Volume per atom, density and density of states near the Fermi level across crystals that contain molybdenum

Volume per atom, density and density of states near the Fermi level, calculated with r2SCAN in the unnamed plane-wave code, for 13 crystals that contain molybdenum. Values are below. Mean atomic mass is not a calculated result. It follows from the formula.

| crystal | volume per atom (Å³) | mean atomic mass (u) | density (g/cm³) | DOS within 0.2 eV of the Fermi level (states/eV per atom) |
|---|---|---|---|---|
| V6Mo (R-3) | 13.576 | 57 | 7.02 | 1.38 |
| TiNbMo2 (Heusler) | 16.175 | 83 | 8.54 | 1.10 |
| Nb3Al2Mo3 (R32) | 16.234 | 78 | 7.93 | 0.93 |
| Ir3Mo (P-6m2) | 14.476 | 168 | 19.29 | 0.80 |
| Rh3Mo (P6_3/mmc) | 13.999 | 101 | 12.00 | 0.79 |
| Co5RhMo2 (Amm2) | 11.925 | 74 | 10.26 | 0.59 |
| RhMo (P4/mmm) | 14.483 | 99 | 11.40 | 0.49 |
| W3Mo (Cmmm) | 15.853 | 162 | 16.95 | 0.44 |
| Mo4C3 (Cmmm) | 11.156 | 60 | 8.93 | 0.41 |
| NaMoSO (R3m) | 13.635 | 42 | 5.08 | 0.39 |
| HfTiMo2C4 (C2/m) | 10.772 | 58 | 8.99 | 0.31 |
| MoB2 (R-3m) | 9.118 | 39 | 7.14 | 0.30 |
| HfMo2SiC4 (P3m1) | 12.915 | 56 | 7.18 | 0.20 |

The volume per atom of Nb3Al2Mo3 is the largest here, 16.234 Å³. That of MoB2 is the smallest, 9.118 Å³. Crystals with a larger volume per atom mostly have a higher mean atomic mass too. Not without exceptions. One case that does not fit: Nb3Al2Mo3 against Ir3Mo. The volume per atom of Nb3Al2Mo3 is larger (16.234 Å³ against 14.476 Å³). Its mean atomic mass is lower (78 u against 168 u). Close in volume per atom, not in mean atomic mass. Ir3Mo: 14.476 Å³ and 168 u. RhMo: 14.483 Å³ and 99 u.